# Minimum optical phonon frequency, maximum zone-centre phonon frequency without LO shift and mean nearest-neighbour distance in crystals of two elements, calculated values

The table lists minimum optical phonon frequency, maximum zone-centre phonon frequency without LO shift and mean nearest-neighbour distance for 12 crystals of two elements. All values were calculated with revPBE in GPAW.

```
crystal,min. optical phonon at Γ (cm⁻¹),"max. phonon at Γ, no LO shift (cm⁻¹)",mean nearest-neighbour distance (Å)
IrRu (P4/mmm),148,165.9,2.7165
InAs (wurtzite),40,197.8,2.6917
RuSi2 (fluorite),242,244.0,2.4713
CdF2 (fluorite),175,272.9,2.3973
CaF2 (fluorite),209,293.3,2.4186
Al2Mo (I4/mmm),237,303.3,2.7046
NbP (I4_1md),178,378.0,2.5484
ScF3 (ReO3 type),116,405.9,2.0461
CeO2 (fluorite),242,409.9,2.3816
InF3 (ReO3 type),43,487.1,2.1066
ZrO2 (P4_2/nmc),54,612.4,2.0741
VB2 (P6/mmm),462,908.5,1.9301
```

The largest mean nearest-neighbour distance is that of IrRu, at 2.7165 Å. The smallest mean nearest-neighbour distance is that of VB2, at 1.9301 Å. Mean nearest-neighbour distance and maximum zone-centre phonon frequency without LO shift tend to move in opposite directions. Where the mean nearest-neighbour distance is larger, the maximum zone-centre phonon frequency without LO shift is mostly lower. Compare Al2Mo with RuSi2. Al2Mo has the larger mean nearest-neighbour distance (2.7046 Å against 2.4713 Å), but its maximum zone-centre phonon frequency without LO shift is higher (303.3 cm⁻¹ against 244.0 cm⁻¹). NbP against CdF2 is likewise an exception. Mean nearest-neighbour distance: 2.5484 Å for NbP, 2.3973 Å for CdF2. Maximum zone-centre phonon frequency without LO shift: 378.0 cm⁻¹ for NbP, 272.9 cm⁻¹ for CdF2. So NbP has the larger mean nearest-neighbour distance but the higher maximum zone-centre phonon frequency without LO shift.